### Calculated distance to the site's neighbours and change in volume per atom of point defects in crystals that contain nitrogen

The distance to the site's neighbours and change in volume per atom in this table belong to 9 point defects in crystals that contain nitrogen and result from calculations with PBE in Quantum ESPRESSO 7.5.

```
crystal   crystal structure                      defect  mean distance to neighbours (Å)  change in volume (%)
TaNb6N7               P-6m2                     14.3% F                             2.56                 11.23
Sc3InN4                Cmmm                       25% C                             2.32                  2.86
Hf3Ti2N5               R-3m                       20% C                             2.27                  1.52
In2PN                 P-4m2  As-doped, cell of 32 atoms                             2.58                  0.74
Hf2CrN3               P-3m1                      25% Zr                             2.28                  0.62
MoN                P6_3/mmc                     6.25% O                             2.24                  0.39
Ga3InN4                P3m1  Si-doped, cell of 32 atoms                             1.83                 -0.48
Ga2InN3              Cmc2_1                      25% Si                             1.84                 -1.38
YSc2N3                 C2/m  Ti-doped, cell of 24 atoms                             2.22                 -1.82
```

Of all entries, As-doped In2PN shows the largest distance to the site's neighbours (2.58 Å) and Si-doped Ga3InN4 the smallest (1.83 Å). In general, a larger distance to the site's neighbours goes with a larger change in volume per atom in this table. As-doped In2PN does not fit this tendency: its distance to the site's neighbours is larger than that of Sc3InN4 with 25% C (2.58 Å against 2.32 Å), yet its change in volume per atom is smaller, 0.74 % against 2.86 %.